Values of effective electron mass, effective hole mass and band gap for crystals that contain gallium

Below are 12 crystals that contain gallium. Their effective electron mass, effective hole mass and band gap come from calculations with PBE, run in VASP. The crystal structures were relaxed beforehand with PBEsol, a different method from the one used for these values. Keep in mind that the mean atomic mass is fixed by the formula. It is not an outcome of the calculations.

```
crystal      structure  mean atomic mass (u)  electron mass (mₑ)  hole mass (mₑ)  band gap (eV)
YSc2Ga2N5         R-3m                  38.8               0.405             0.6           0.96
Al2Ga3InN6        P31m                  38.5               0.206             0.5           2.14
GaInBi2O6        P-6m2                  69.8               0.388             1.4           1.36
Al3GaIn2N6          P1                  38.7               0.220             0.5           2.02
Lu2GaInO6        P-6m2                  63.0               0.344             1.2           2.30
ScGa5N6             R3                  39.8               0.215             0.5           2.25
GaBP2              R3m                  35.6               0.320             0.3           0.40
AlGaIn2S6        P-6m2                  51.9               0.098             0.8           0.40
GaBP2             P3m1                  35.6               0.322             0.3           0.32
Sc3GaN4           C2/m                  32.6               0.324             0.5           0.56
BaZrGa2O6       P4/mmm                  46.4               0.629             1.1           1.60
Al4GaIn2BN8         Cm                  33.1               0.246             0.7           1.96
```

Most crystals with a higher mean atomic mass also have a larger effective hole mass. This is a tendency, not a strict rule. The tendency does not hold everywhere. Take Al3GaIn2N6 and Al4GaIn2BN8. The mean atomic mass of Al3GaIn2N6 is 38.7 u and that of Al4GaIn2BN8 is 33.1 u, so Al3GaIn2N6 has the higher mean atomic mass. Even so, the effective hole mass of Al3GaIn2N6 is smaller than that of Al4GaIn2BN8, 0.5 mₑ compared with 0.7 mₑ. GaBP2 (R3m) and Sc3GaN4 also go against the tendency. With 35.6 u, the mean atomic mass of GaBP2 (R3m) is higher than the 32.6 u of Sc3GaN4. Its effective hole mass, however, is smaller, at 0.3 mₑ compared with 0.5 mₑ.